## Density, formation energy, volume per atom and band gap of crystals that contain oxygen

Listed here are 18 crystals that contain oxygen together with their density, formation energy, volume per atom and band gap. The calculations used PBE as implemented in GPAW.

```
crystal,structure,density (g/cm³),formation energy (eV/atom),volume per atom (Å³),band gap (eV)
SrFeCO2,P4/mmm,5.171,-0.771,12.0,0.000
IrWO4,Pmmm,10.838,-1.291,11.2,0.000
TiGe2SnO6,P4/mmm,5.434,-1.465,12.5,1.667
Mg2ZnSnO4,P4/mmm,5.146,-1.631,12.0,0.000
WMoO6,C2/m,5.684,-1.978,13.7,0.275
La2FeCoO6,Fm-3m,7.005,-2.279,11.6,0.409
MgV4O8,F-43m,4.153,-2.311,11.0,0.000
TiMnO3,R-3,4.561,-2.373,11.0,1.307
Ta2O5,I4/mmm,5.436,-2.694,19.3,1.656
ZrHfNbGeO8,P222,7.195,-2.721,10.8,0.000
ZrHf2MoO8,Pmm2,8.483,-2.942,11.0,0.516
HfTi2NbO8,Pmmm,5.895,-2.955,11.6,0.000
HfTi2O6,C2,3.159,-3.050,21.6,3.727
Ba2SrHf4SnO12,I4/mmm,7.856,-3.067,14.7,3.408
SrCaZrTiO6,F-43m,4.606,-3.141,13.1,2.448
SrCaHfTiO6,F-43m,5.728,-3.153,13.0,2.529
ZrTiO4,P2/c,4.298,-3.219,13.1,2.775
LaY3O6,R3,5.424,-3.499,15.4,4.277
```

On the whole, band gap follows volume per atom: where the volume per atom is larger, the band gap tends to be larger. SrFeCO2 and TiMnO3 go against this: SrFeCO2 has the larger volume per atom of the two (12.0 Å³ against 11.0 Å³), yet its band gap is smaller, 0.000 eV against 1.307 eV.